Volume per atom and density across crystals that contain cadmium

The following table covers 10 crystals that contain cadmium and gives their volume per atom and density as calculated with PBE in VASP. The calculations do not produce the mean atomic mass. The formula determines it.

\begin{tabular}{lrrrr}
\hline
crystal & structure & volume per atom (Å³) & mean atomic mass (u) & density (g/cm³) \\
\hline
Cd3Cl2 & F-43m & 32.34 & 82 & 4.2 \\
Cd2Te & R-3m & 29.54 & 117 & 6.6 \\
Cd3Hg2S5 & I-4m2 & 26.43 & 90 & 5.6 \\
MgCd3S4 & P-43m & 25.28 & 61 & 4.0 \\
Be3CdTe4 & Pm-3m & 22.13 & 81 & 6.1 \\
CaBeCdP2 & P4/mmm & 19.34 & 45 & 3.8 \\
AlCd2O & P4/mmm & 18.54 & 67 & 6.0 \\
CdF2 & P6\_3/mmc & 16.21 & 50 & 5.1 \\
Be2CdO3 & P2/m & 16.18 & 30 & 3.1 \\
CdSiN2 & P-4m2 & 12.08 & 42 & 5.8 \\
\hline
\end{tabular}

A larger volume per atom usually goes with a higher mean atomic mass in this set. Cd3Cl2 and Cd2Te go the other way. Cd3Cl2 has the larger volume per atom, 32.34 Å³ against 29.54 Å³, and still its mean atomic mass is lower, 82 u against 117 u. At 32.34 Å³, the volume per atom of Cd3Cl2 is the largest in the set. CdSiN2 has the smallest, 12.08 Å³.